The Debye temperature and formation energy shown below were not measured but calculated, with PBEsol in VASP 6.6.1, for 10 crystals of space group Pm-3m that contain oxygen.

| crystal | elastic Debye temperature (K) | formation energy (eV/atom) |
|---|---|---|
| CdCo3O4 | 249.8 | -0.5163 |
| Cd4SO3 | 338.8 | -0.8034 |
| ZnCd3O4 | 371.5 | -1.0822 |
| Ca3SnO | 420.3 | -1.7119 |
| Ba4Se3O | 228.5 | -2.0140 |
| Sr4Se3O | 292.1 | -2.0381 |
| Ca4Se3O | 374.9 | -2.0416 |
| BaMg3O4 | 533.6 | -2.1498 |
| Sr3VO4 | 478.3 | -2.3197 |
| CaMg3O4 | 828.8 | -2.7477 |

If we sort the table by formation energy, CdCo3O4 comes out on top with -0.5163 eV/atom, and CaMg3O4 sits at the bottom with -2.7477 eV/atom. The Debye temperature and the formation energy generally move in opposite directions here: where the Debye temperature is higher, the formation energy is usually lower. An exception can be found in Cd4SO3 and Ba4Se3O. With 338.8 K, Cd4SO3 has a higher Debye temperature than Ba4Se3O with 228.5 K, yet its formation energy (-0.8034 eV/atom) is higher than the formation energy of Ba4Se3O (-2.0140 eV/atom). A second exception comes from ZnCd3O4 and Sr4Se3O. Of the two, ZnCd3O4 has the higher Debye temperature, 371.5 K against 292.1 K, yet its formation energy of -1.0822 eV/atom is higher than the -2.0381 eV/atom of Sr4Se3O. Looking only at the Debye temperature, we could hardly tell ZnCd3O4 (371.5 K) from Ca4Se3O (374.9 K). Their formation energy, on the other hand, is clearly different, with -1.0822 eV/atom and -2.0416 eV/atom.